Calculations with r2SCAN+rVV10, carried out in the unnamed plane-wave code, gave the density, mean nearest-neighbour distance and band gap of 12 crystals that contain selenium shown in the table. The values of mean atomic mass were taken from the formulas and were not part of the computed results.

| crystal | structure | mean atomic mass (u) | density (g/cm³) | mean nearest-neighbour distance (Å) | band gap (eV) |
|---|---|---|---|---|---|
| MgZnSeS | P3m1 | 50.2 | 3.70 | 2.42 | 2.3 |
| SiSe2 | CdI2 type | 62.0 | 4.75 | 2.46 | 0.7 |
| NiSe2 | P6_3mc | 72.2 | 6.44 | 2.38 | 0.0 |
| Zn4TeSe2S | P3m1 | 72.4 | 5.22 | 2.43 | 0.9 |
| TiMoSe4 | P-6m2 | 76.6 | 5.94 | 2.54 | 0.0 |
| Sn3SeS2 | I4/mmm | 83.2 | 5.52 | 2.87 | 0.0 |
| MgPbSeS | R3m | 85.6 | 5.24 | 2.56 | 2.0 |
| Zn5PbTe3Se3 | P3m1 | 96.2 | 5.84 | 2.56 | 0.0 |
| InSe | Pnnm | 96.9 | 6.12 | 2.64 | 0.9 |
| WSeS | P-6m2 | 98.3 | 8.44 | 2.47 | 0.8 |
| WMo3Te6Se2 | P3m1 | 116.3 | 7.93 | 2.66 | 0.4 |
| In5SbTe7Se2 | P3m1 | 116.5 | 6.41 | 2.90 | 0.0 |

In most cases, a higher mean atomic mass was accompanied by a larger mean nearest-neighbour distance. Compared with Sn3SeS2, WSeS had a higher mean atomic mass (98.3 u against 83.2 u) but a smaller mean nearest-neighbour distance (2.47 Å against 2.87 Å), contrary to the trend. Of the crystals in the table, In5SbTe7Se2 had the largest mean nearest-neighbour distance (2.90 Å) and NiSe2 the smallest mean nearest-neighbour distance (2.38 Å).